The values in the table were not taken from experiment but calculated with SCAN in VASP: they gave the minimum direct gaps of 14 crystals that contain selenium. Before these calculations, the crystal structures had been relaxed with r2SCAN. The mean atomic mass needed no calculation of the kind described above, since it followed from the formula alone. Whether all of these crystals can actually be made was not settled by the calculations, and some of them exist only on paper.

```
crystal,structure,mean atomic mass (u),minimum direct gap (eV)
GePb3Se4,P4/mmm,126,0.37
Mg6Te5Se,Cmmm,72,1.07
MgSn2Pb3Se6,P3m1,113,0.27
TlSe,I4/mcm,142,0.93
InAgSe2,I-42d,95,0.27
Mg3Zn3Se2S4,P3m1,46,2.27
MgZn2Te2Se,Cm,82,1.34
Mg4BeSe5,I-4,50,3.41
Zr3TiSe8,Pmm2,79,0.89
LiInSe2,Pna2_1,70,2.10
Zn5Te2Se2S,Imm2,77,1.42
Ag2SeBr6,Fm-3m,86,1.41
Zn2SnTe2Se,Cm,97,0.89
Ge4Te3Se,C2/m,94,0.26
```

Reading down the column, we found the largest minimum direct gap for Mg4BeSe5 (3.41 eV) and the smallest minimum direct gap for Ge4Te3Se (0.26 eV). Crystals with a higher mean atomic mass mostly had a smaller minimum direct gap, though the tendency was not strict. One exception was TlSe. Its mean atomic mass of 142 u was higher than the 94 u of Ge4Te3Se, but its minimum direct gap of 0.93 eV was larger than the 0.26 eV of Ge4Te3Se.